# Calculated elastic constant C44 and estimated Vickers hardness of crystals that contain antimony

The following table reports calculated elastic constant C44 and estimated Vickers hardness for 7 crystals that contain antimony, obtained with PET-OMat-S in UPET. The mean atomic mass is determined by the composition and is therefore not an outcome of the calculations.

```
crystal       structure  C44 (GPa)  estimated Vickers hardness (GPa)  mean atomic mass (u)
AlIn2Sb2P         I-4m2      31.04                                 4                    89
In6Sb5As          P-4m2      25.01                                 3                   114
Ga2InSbAs2        I-4m2      37.58                                 4                    88
In3Sb2P           I-4m2      28.28                                 3                   103
AlIn2Sb2As         P3m1      19.37                                 3                    96
GaSb        zinc blende      38.02                                 5                    96
Al5Sb3As2         I-4m2      40.76                                 5                    65
```

For the majority of entries, a crystal whose estimated Vickers hardness is higher than that of another also has a higher elastic constant C44.